### Density, band gap and effective electron mass of crystals that contain phosphorus

We collect here the density, band gap and effective electron mass of 16 crystals that contain phosphorus. Each value was computed with PBE using VASP 6.6.1. A slight overestimate of volume is typical for PBE. The corresponding densities are slightly underestimated.

```
crystal        structure  density (g/cm³)  band gap (eV)  electron mass (mₑ)
CsP4F13              I-4             2.46            4.6               5.284
ZnCdP2O7              C2             4.45            3.2               0.414
Li5PCl2             P2/m             1.54            1.7               0.434
BP              wurtzite             2.95            1.1               0.351
Al2InAsP2           P3m1             3.60            0.8               0.355
Ga2InP3           P6_3mc             4.24            0.8               0.080
YAl3P2N2              Cm             3.23            0.8               0.361
AlGaIn6P8             P1             4.30            0.7               0.079
Al2GaIn4P7           R3m             3.96            0.7               0.099
Ga7Sb3P4              R3             4.77            0.6               0.042
GaIn5P6            P-4m2             4.51            0.5               0.045
AlGaIn3As2P3          Cm             4.51            0.5               0.048
InB2P3                R3             3.92            0.5               0.381
Al4AsP3               Pm             2.58            0.5               0.192
Al3GaIn4As2P6         Pm             4.05            0.4               0.074
Ga2In4AsP5            Pm             4.59            0.3               0.038
```

Of the crystals listed, CsP4F13 has the largest effective electron mass, at 5.284 mₑ. The smallest effective electron mass belongs to Ga2In4AsP5, at 0.038 mₑ. Where the effective electron mass is larger, the density is usually lower. A counterexample is found in ZnCdP2O7 and Al4AsP3. With 0.414 mₑ against 0.192 mₑ, ZnCdP2O7 has the larger effective electron mass. With 4.45 g/cm³ against 2.58 g/cm³, its density is still higher than that of Al4AsP3.